## The density of states near the Fermi level and density of crystals of space group Pm

The table below gives the density of states near the Fermi level and density of 15 crystals of space group Pm, calculated with PBE in VASP 6.6.1.

```
crystal,DOS within 0.2 eV of the Fermi level (states/eV per atom),density (g/cm³)
Ta3VB4,0.2,12.15
GaAuH2O4,0.3,7.36
In3Ag2AuSn2,0.4,8.41
In3CuAg2Sn2,0.4,7.62
Ta3NbP4,0.4,9.69
GeSn2Pb4C,0.4,8.47
Al4NiPtIr2,0.4,11.07
HfTi2IrSi4,0.5,7.91
VCo2Ni2Si3,0.5,6.56
TiTaTe2Se2,0.5,6.51
Zr3MoSi4,0.6,5.95
TiMoS5,0.6,3.12
Ta3AgW4,0.7,16.92
TaCo3Ru3Mo,0.9,11.91
ScNbVMo,1.3,6.91
```

In this table the density of states near the Fermi level and the density show no clear relation. The 5 crystals that contain tantalum have a mean density of 11.44 g/cm³, against 7.34 g/cm³ for the rest. The highest density in the table belongs to Ta3AgW4, at 16.92 g/cm³, and the lowest to TiMoS5, at 3.12 g/cm³.